### Values of maximum atomic spin moments for crystals that contain iron

Calculated maximum atomic spin moments are given here for 14 crystals that contain iron. The method is AM05, and the program is Quantum ESPRESSO 7.5. These calculations start from structures relaxed with r2SCAN. The mean atomic mass is not a calculated result. It follows from the formula.

```
crystal              max. spin moment of an atom (μB)  mean atomic mass (u)
AlInFe4B4 (Cmmm)                                1.284                 40.84
Sr2ZrFeO6 (Fm-3m)                               1.595                 41.83
Sr2FeSnO6 (Fm-3m)                               3.004                 44.58
MnFeP (P-62m)                                   2.728                 47.25
Sr2HfFeO6 (Fm-3m)                               1.583                 50.56
AlGaFe2Co4 (P4/mmm)                             2.778                 55.52
GaFeCo2 (Heusler)                               2.770                 60.86
MnFeAs (P-62m)                                  2.969                 61.90
FeNi2Pd (R3m)                                   2.783                 69.91
MnFeSb (P-62m)                                  3.237                 77.51
Fe3Co2Pt (P-3m1)                                2.875                 80.08
Fe2CoNi3Pt2 (Pmmm)                              2.947                 92.11
FeCoPdPt (Pmmm)                                 3.114                104.07
MnFeBi (P-62m)                                  3.570                106.59
```

The maximum atomic spin moment and the mean atomic mass tend to rise together in this table. One exception is Sr2FeSnO6. Its maximum atomic spin moment of 3.004 μB exceeds the 2.770 μB of GaFeCo2. Its mean atomic mass, 44.58 u, is nevertheless lower than the 60.86 u of GaFeCo2. MnFeAs and Fe3Co2Pt form another exception. MnFeAs has the larger maximum atomic spin moment of the two, at 2.969 μB against 2.875 μB. Its mean atomic mass, however, is lower than that of Fe3Co2Pt, at 61.90 u against 80.08 u. One element moves down its group in MnFeP 2.728 μB, MnFeAs 2.969 μB, MnFeSb 3.237 μB, MnFeBi 3.570 μB. The maximum atomic spin moment climbs at every step. In the table, 3 crystals contain strontium. Their mean maximum atomic spin moment is 2.061 μB, against 2.823 μB for the rest. Of the crystals in the table, MnFeBi has the largest maximum atomic spin moment, at 3.570 μB. The smallest maximum atomic spin moment belongs to AlInFe4B4, at 1.284 μB.